# Calculated band gaps of crystals of space group R3m that contain sulfur

Below are band gaps for 9 crystals of space group R3m that contain sulfur, as obtained from calculations with optB88-vdW in VASP. Prior to these calculations, all structures had been relaxed with PBEsol. The mean atomic mass follows directly from the composition and is not a calculation result.

```
crystal,band gap (eV),mean atomic mass (u)
ScCuSO,0.279,39.1
Zn3Cd2S5,1.394,58.1
AlCuSO,0.000,34.6
YCuSO,1.073,50.1
SrSnS3,0.356,60.5
MgPbSeS,0.839,85.6
SrPbS3,0.000,78.2
InCuSO,0.000,56.6
SrGeS3,0.219,51.3
```

Along the series SrGeS3 0.219 eV, SrSnS3 0.356 eV, SrPbS3 0.000 eV, where one element moves down its group, the band gap does not change in one direction throughout. No clear relation between band gap and mean atomic mass is seen in this table.